### Maximum shift of a host atom and outward shift of the neighbours for a set of niobium vacancies

Calculated with MACE-MPA-0 in MACE 0.3.16, the maximum shift of a host atom and outward shift of the neighbours of 15 niobium vacancies are summarized in the following table.

```
crystal     crystal structure                                       defect  max. shift of a host atom (Å)  mean outward shift of neighbours (Å)
TaNbN                    P31m                 Nb vacancy, cell of 26 atoms                          0.116                                -0.002
NbO2                   I4_1/a                 Nb vacancy, cell of 23 atoms                          0.414                                 0.143
TiNb2MoN4                Pmm2   Nb vacancy (site 2 of 2), cell of 31 atoms                          0.116                                 0.024
Ta3Nb2C5                 C2/m                 Nb vacancy, cell of 29 atoms                          0.078                                 0.051
TaNb3N4                  Pmm2   Nb vacancy (site 1 of 3), cell of 31 atoms                          0.097                                 0.058
Nb4Sn3                 I4/mmm  Nb vacancy (10-fold site), cell of 34 atoms                          0.233                                -0.029
Nb2C                     Pnma   Nb vacancy (site 1 of 2), cell of 23 atoms                          0.127                                 0.010
Li2NbSbO6                  R3                 Nb vacancy, cell of 39 atoms                          0.296                                 0.167
TiNbCN                    R3m                 Nb vacancy, cell of 27 atoms                          0.137                                 0.048
TiNbB4                 P6/mmm                 Nb vacancy, cell of 23 atoms                          0.035                                -0.030
Nb6AsP5                    C2   Nb vacancy (site 1 of 4), cell of 35 atoms                          0.059                                -0.042
NaLiTaNbO6                 R3                 Nb vacancy, cell of 39 atoms                          1.087                                 0.492
NbMoCN                   P3m1                 Nb vacancy, cell of 35 atoms                          0.082                                 0.026
ScNbC2                   R-3m                 Nb vacancy, cell of 27 atoms                          0.146                                 0.135
Ta7Nb                   Im-3m                 Nb vacancy, cell of 31 atoms                          0.069                                -0.069
```

Of all entries, the Nb vacancy in NaLiTaNbO6 has the largest maximum shift of a host atom (1.087 Å) and the Nb vacancy in TiNbB4 the smallest (0.035 Å). Across the table, outward shift of the neighbours and maximum shift of a host atom broadly rise together. For the Nb vacancy in Ta3Nb2C5 and the Nb vacancy in Nb4Sn3, the trend does not hold: the outward shift of the neighbours is 0.051 Å for the Nb vacancy in Ta3Nb2C5 and -0.029 Å for the Nb vacancy in Nb4Sn3, whereas the maximum shift of a host atom is 0.078 Å and 0.233 Å, respectively, so the maximum shift of a host atom of the Nb vacancy in Ta3Nb2C5 is smaller. Nor does the tendency hold for the Nb vacancy in TaNb3N4 and the Nb vacancy in Nb2C. Here the outward shift of the neighbours of the Nb vacancy in TaNb3N4, 0.058 Å, is larger than the 0.010 Å of the Nb vacancy in Nb2C, but the corresponding maximum shift of a host atom values are 0.097 Å and 0.127 Å, so the maximum shift of a host atom of the Nb vacancy in TaNb3N4 is smaller. For the 3 entries that contain oxygen, the mean maximum shift of a host atom is 0.599 Å, against 0.108 Å for the others.